# Formation energy and shear modulus of crystals of space group C2/m

The formation energy and shear modulus given here for 17 crystals of space group C2/m are calculated values, obtained with MACE-MPA-0 in MACE 0.3.16.

| crystal | formation energy (eV/atom) | shear modulus (GPa) |
|---|---|---|
| Ta4VC5 | -0.6047 | 202.2 |
| Zr2NbMoC4 | -0.5954 | 177.5 |
| Zr7C3N4 | -1.4335 | 174.8 |
| Ta3AlC4 | -0.3794 | 166.5 |
| Sc5GaN6 | -1.6143 | 135.1 |
| Hf5TiN6 | -1.8063 | 133.8 |
| Co6Ir | 0.0429 | 113.1 |
| Ti3GeO8 | -2.8169 | 106.6 |
| Sc3Ga2N5 | -1.1583 | 105.3 |
| Nb3Ni8 | -0.2628 | 93.0 |
| Ta3NbO8 | -2.7240 | 74.2 |
| Hf4CuAg | -0.1254 | 60.4 |
| Sc2Sn2O7 | -2.5342 | 36.0 |
| KHf2TiO6 | -3.1234 | 34.2 |
| Y2ScAg3O6 | -2.3929 | 31.2 |
| SnPb5Te6 | -0.4108 | 20.4 |
| LiAg3Cl4 | -0.8599 | 6.1 |

With 0.0429 eV/atom, the formation energy of Co6Ir is the highest in the table. That of KHf2TiO6, -3.1234 eV/atom, is the lowest. No clear relation between the shear modulus and the formation energy is apparent in this table. Although the shear modulus is almost equal for Ti3GeO8 (106.6 GPa) and Sc3Ga2N5 (105.3 GPa), the formation energy differs markedly, being -2.8169 eV/atom and -1.1583 eV/atom respectively.